This table collects MACE-MPA-0 results for the density and volume per atom of 13 crystals that contain strontium. I performed the calculations with MACE. The mean atomic mass is taken from the formula of each crystal and does not come from the computations.

```
crystal              density (g/cm³)  mean atomic mass (u)  volume per atom (Å³)
SrS3 (Aea2)                    2.906                 45.95                  26.3
Sr2AsH (P4/mmm)                3.965                 62.79                  26.3
SrAl2Ga2 (Imm2)                4.292                 56.21                  21.7
SrCaTe2 (P4/mmm)               4.477                 95.72                  35.5
BaSrTi2Se6 (P4/mmm)            5.170                 79.45                  25.5
SrZrNb2O8 (C2)                 5.283                 41.05                  12.9
Sr3Ga2O6 (I4/mmm)              5.330                 45.30                  14.1
BaSrZr2O6 (Pmm2)               5.521                 50.34                  15.1
SrLuCuS3 (Cmcm)                5.549                 70.39                  21.1
SrAg4SnO4 (C2)                 6.285                 70.18                  18.5
SrHfCuO4 (I4mm)                7.349                 56.24                  12.7
SrSn2PbO6 (I4mm)               7.390                 62.82                  14.1
SrHf2SnO6 (P4/mmm)             7.711                 65.93                  14.2
```

The volume per atom ranges from 12.7 Å³ for SrHfCuO4 to 35.5 Å³ for SrCaTe2. I observe a tendency for the density to decrease as the volume per atom increases, with some exceptions. An exception: SrAg4SnO4 has a larger volume per atom than SrZrNb2O8 (18.5 Å³ against 12.9 Å³), yet its density of 6.285 g/cm³ is higher than the 5.283 g/cm³ of SrZrNb2O8. Although SrAg4SnO4 has the larger volume per atom, it is the denser of the two, because its atoms are heavier on average: 70.18 u against 41.05 u for SrZrNb2O8. Since density is the mean atomic mass divided by the volume per atom, this mass difference fully accounts for the result. Although the volume per atom of Sr3Ga2O6 (14.1 Å³) is close to that of SrHf2SnO6 (14.2 Å³), their densities differ markedly, at 5.330 g/cm³ and 7.711 g/cm³.